## Point defects in crystals that contain phosphorus and their calculated distance to the site's neighbours and change in volume per atom

The table below gives the distance to the site's neighbours and change in volume per atom of 17 point defects in crystals that contain phosphorus. I calculated all values with PBEsol in GPAW 26.7.0.

```json
[
  {"crystal": "Cs2P3", "crystal structure": "Fmmm", "defect": "12.5% Sr", "mean distance to neighbours (Å)": 3.2947, "change in volume (%)": -3.73},
  {"crystal": "Li2Fe2AsP", "crystal structure": "P4mm", "defect": "12.5% Mg", "mean distance to neighbours (Å)": 2.7609, "change in volume (%)": 0.54},
  {"crystal": "In3AsP2", "crystal structure": "P-3m1", "defect": "16.7% Cd", "mean distance to neighbours (Å)": 2.7546, "change in volume (%)": -0.87},
  {"crystal": "Li3P", "crystal structure": "P6_3/mmc", "defect": "12.5% Ge, +2% biaxial strain in the (0001) plane", "mean distance to neighbours (Å)": 2.7065, "change in volume (%)": 1.06},
  {"crystal": "AlIn2SbP2", "crystal structure": "Imm2", "defect": "Sn-doped, cell of 30 atoms", "mean distance to neighbours (Å)": 2.6866, "change in volume (%)": 0.06},
  {"crystal": "InP", "crystal structure": "zinc blende", "defect": "Lu-doped, cell of 32 atoms", "mean distance to neighbours (Å)": 2.6192, "change in volume (%)": 0.84},
  {"crystal": "InBP2", "crystal structure": "R3m", "defect": "Pb-doped, cell of 28 atoms", "mean distance to neighbours (Å)": 2.5841, "change in volume (%)": 0.03},
  {"crystal": "MgGeP2", "crystal structure": "I-42d", "defect": "Sb-doped, cell of 32 atoms", "mean distance to neighbours (Å)": 2.5784, "change in volume (%)": 2.02},
  {"crystal": "Al4SbAs2P", "crystal structure": "Pmm2", "defect": "Se-doped, cell of 32 atoms", "mean distance to neighbours (Å)": 2.5573, "change in volume (%)": 0.54},
  {"crystal": "Al5As3P2", "crystal structure": "R3m", "defect": "Se-doped, cell of 30 atoms", "mean distance to neighbours (Å)": 2.5304, "change in volume (%)": -0.40},
  {"crystal": "KTiPBr2", "crystal structure": "P-6m2", "defect": "Se-doped, cell of 35 atoms", "mean distance to neighbours (Å)": 2.5200, "change in volume (%)": 0.66},
  {"crystal": "Al3Sb2P", "crystal structure": "Imm2", "defect": "16.7% Si", "mean distance to neighbours (Å)": 2.4905, "change in volume (%)": -1.64},
  {"crystal": "LiFeP", "crystal structure": "P4/nmm", "defect": "25% Sb", "mean distance to neighbours (Å)": 2.4687, "change in volume (%)": 7.58},
  {"crystal": "AlGa4P5", "crystal structure": "R3m", "defect": "As-doped, cell of 30 atoms", "mean distance to neighbours (Å)": 2.4381, "change in volume (%)": 0.77},
  {"crystal": "Mo3P2C", "crystal structure": "R32", "defect": "S-doped, cell of 24 atoms", "mean distance to neighbours (Å)": 2.4286, "change in volume (%)": 2.50},
  {"crystal": "MoP", "crystal structure": "P6_3/mmc", "defect": "25% C", "mean distance to neighbours (Å)": 2.2546, "change in volume (%)": -7.64},
  {"crystal": "BaPCl", "crystal structure": "Cc", "defect": "25% S, −3% biaxial strain in the (001) plane", "mean distance to neighbours (Å)": 2.1121, "change in volume (%)": 0.43}
]
```

- No clear trend links the distances to the site's neighbours in the table to the changes in volume per atom.
- Although the distance to the site's neighbours is almost equal for Al3Sb2P with 16.7% Si (2.4905 Å) and LiFeP with 25% Sb (2.4687 Å), the change in volume per atom is −1.64 % for Al3Sb2P with 16.7% Si and 7.58 % for LiFeP with 25% Sb.
- Cs2P3 with 12.5% Sr has the largest distance to the site's neighbours in the table, at 3.2947 Å, while BaPCl with 25% S has the smallest, at 2.1121 Å.